**Computed maximum atomic spin moment and distance to the site's neighbours of point defects in crystals that contain nickel**

We computed maximum atomic spin moment and distance to the site's neighbours with PBEsol in VASP for 12 point defects in crystals that contain nickel, and the table gives the results.

| crystal | crystal structure | defect | max. spin moment of an atom (μB) | mean distance to neighbours (Å) |
|---|---|---|---|---|
| MnGaNi | P6_3/mmc | Cr-doped, cell of 36 atoms | 2.96 | 2.6475 |
| FeNi2 | I4/mmm | 11.1% Co | 2.60 | 2.4563 |
| MnFe2Ni5Pt4 | P4mm | 10% Au | 3.46 | 2.6547 |
| Fe5CoNi2Pt2 | Pmm2 | 10% Cu | 2.82 | 2.5748 |
| MnNi3 | Cu3Au type | 16.7% Al | 3.26 | 2.5187 |
| ZrNi5 | F-43m | 5% Ag | 0.09 | 2.8141 |
| CoNi | WC type | Ir-doped, cell of 36 atoms | 1.70 | 2.4957 |
| NiIrGe | P4/nmm | 12.5% Co | 0.93 | 2.5559 |
| NiCu9 | P-6m2 | 3.7% Ag | 0.00 | 2.5713 |
| MnCo4Ni3 | P-4m2 | 25% Fe | 2.84 | 2.4574 |
| NiCu | P-6m2 | 6.67% Fe | 2.65 | 2.4965 |
| FeCoNi | P3m1 | 25% Zn | 2.35 | 2.4918 |

At one end of the maximum atomic spin moment range we find MnFe2Ni5Pt4 with 10% Au with 3.46 μB, and at the other end NiCu9 with 3.7% Ag with 0.00 μB. Sorting the table by distance to the site's neighbours does not bring the maximum atomic spin moment into any clear order. For Fe5CoNi2Pt2 with 10% Cu the distance to the site's neighbours is 2.5748 Å, for NiCu9 with 3.7% Ag it is 2.5713 Å, which is nearly the same. The maximum atomic spin moment, however, is 2.82 μB for Fe5CoNi2Pt2 with 10% Cu and 0.00 μB for NiCu9 with 3.7% Ag.